## Calculated lattice parameter a and density in crystals of space group P3m1

Calculations with rVV10 in the unnamed code gave lattice parameter a and density for 11 crystals of space group P3m1. The table collects the results. Unlike the other columns, the mean atomic mass follows directly from the formula.

```json
[
  {"crystal": "NbSi3Ge2C2", "a (Å)": 3.045, "density (g/cm³)": 4.595, "mean atomic mass (u)": 43},
  {"crystal": "Si3Ge2SnC2", "a (Å)": 3.201, "density (g/cm³)": 4.624, "mean atomic mass (u)": 47},
  {"crystal": "SiSnPbC", "a (Å)": 3.308, "density (g/cm³)": 7.020, "mean atomic mass (u)": 92},
  {"crystal": "TaWSeS3", "a (Å)": 3.322, "density (g/cm³)": 7.465, "mean atomic mass (u)": 90},
  {"crystal": "Mo4Te5S3", "a (Å)": 3.451, "density (g/cm³)": 6.670, "mean atomic mass (u)": 93},
  {"crystal": "TaMoTe2S2", "a (Å)": 3.478, "density (g/cm³)": 7.168, "mean atomic mass (u)": 99},
  {"crystal": "Hf3TaTeSe7", "a (Å)": 3.752, "density (g/cm³)": 7.549, "mean atomic mass (u)": 116},
  {"crystal": "Zr2Hf3Se7S3", "a (Å)": 3.767, "density (g/cm³)": 6.067, "mean atomic mass (u)": 91},
  {"crystal": "Sn2Te5SeC", "a (Å)": 4.182, "density (g/cm³)": 6.059, "mean atomic mass (u)": 107},
  {"crystal": "GaGeSnSbTe5", "a (Å)": 4.337, "density (g/cm³)": 6.051, "mean atomic mass (u)": 113},
  {"crystal": "Bi2TeSe", "a (Å)": 4.410, "density (g/cm³)": 7.715, "mean atomic mass (u)": 156}
]
```

The table shows a tendency. As the mean atomic mass grows, the lattice parameter a mostly grows as well. The tendency fails for Mo4Te5S3 and Zr2Hf3Se7S3. The mean atomic mass is 93 u for Mo4Te5S3 and 91 u for Zr2Hf3Se7S3. The lattice parameter a is 3.451 Å for Mo4Te5S3 and 3.767 Å for Zr2Hf3Se7S3, so that of Mo4Te5S3 is smaller. At 4.410 Å, Bi2TeSe has the largest lattice parameter a in the table. At the other end stands NbSi3Ge2C2, with 3.045 Å. The 3 crystals that contain silicon have a mean lattice parameter a of 3.185 Å. For the others the mean is 3.837 Å.